Here we collect 14 crystals of four elements and their effective electron mass, minimum direct gap, density and mean nearest-neighbour distance. Every value was calculated with PBE, using CP2K.

```
crystal     structure  electron mass (mₑ)  minimum direct gap (eV)  density (g/cm³)  mean nearest-neighbour distance (Å)
Si2GeCO8           P3                0.85                    3.965              2.7                                1.536
MgZnFeH6        F-43m                0.88                    2.020              3.9                                1.711
ScTaSi2O8       I-4m2                1.76                    3.815              5.4                                1.712
Y2SiGeO7           Cm                0.49                    4.365              4.2                                1.796
LaLuAl2O6       I-42m                0.67                    3.815              7.2                                2.007
Ca2TaBiO6      P2_1/c                0.57                    0.686              6.5                                2.120
La2ScTaO7        Cmmm                2.04                    2.812              6.4                                2.143
CaLa2SnO6      P2_1/c                0.53                    3.896              5.9                                2.192
SrTiSeO2         Pmm2                0.47                    1.209              4.4                                2.206
ZrSnPb2O6        I4/m                0.30                    2.298              8.3                                2.222
Li2YInO4        I-4m2                0.39                    2.709              4.8                                2.230
GaB2Sb2As        Imm2                0.30                    1.256              5.6                                2.237
Sr3Zr2HfO9     P4/mmm                0.50                    3.696              5.9                                2.249
K6InAuS4          R-3                1.62                    0.921              2.7                                2.832
```

Looking at the 3 crystals that contain lanthanum, their density averages 6.5 g/cm³. The other crystals average 4.9 g/cm³. The effective electron mass and the density show no obvious trend against each other in this set.

PBE usually gives volumes slightly larger than measured ones, so the densities come out slightly too low.